Comparing crystals that contain tin by Debye temperature, longitudinal speed of sound and density

Using r2SCAN in the unnamed code, we calculated the Debye temperature, longitudinal speed of sound and density of 10 crystals that contain tin, and the results are collected in the table below. The figure for mean atomic mass is no product of the calculations: the formula fixes it.

```
crystal               elastic Debye temperature (K)  longitudinal speed of sound (km/s)  mean atomic mass (u)  density (g/cm³)
SnPb3Se4 (Cmmm)                                 215                                 3.5                   132            7.573
SnSe2 (Fd-3m)                                   225                                 3.5                    92            5.620
ZnAg2SnS4 (I-42m)                               229                                 4.2                    66            4.783
Sc2FeGe2Sn4 (I4/mmm)                            259                                 4.3                    85            6.654
Sc4Au4GeSn3 (P-43m)                             283                                 4.4                   116            8.806
Sc2Au2GeSn (P-4m2)                              283                                 4.4                   113            8.744
SiGe3Sn2 (Imm2)                                 324                                 4.8                    81            5.145
Si6Ge2Sn3C (P3)                                 425                                 6.0                    57            4.367
MgSnN2 (P3m1)                                   485                                 6.4                    43            5.060
SrSn2PbO6 (P4/mmm)                              493                                 6.2                    63            7.750
```

The Debye temperature spans the range from 215 K for SnPb3Se4 to 493 K for SrSn2PbO6. A higher longitudinal speed of sound tends to go with a higher Debye temperature in this table. One pair that breaks the pattern is MgSnN2 and SrSn2PbO6. Although MgSnN2 has a higher longitudinal speed of sound (6.4 km/s, compared with 6.2 km/s for SrSn2PbO6), its Debye temperature is lower (485 K, compared with 493 K).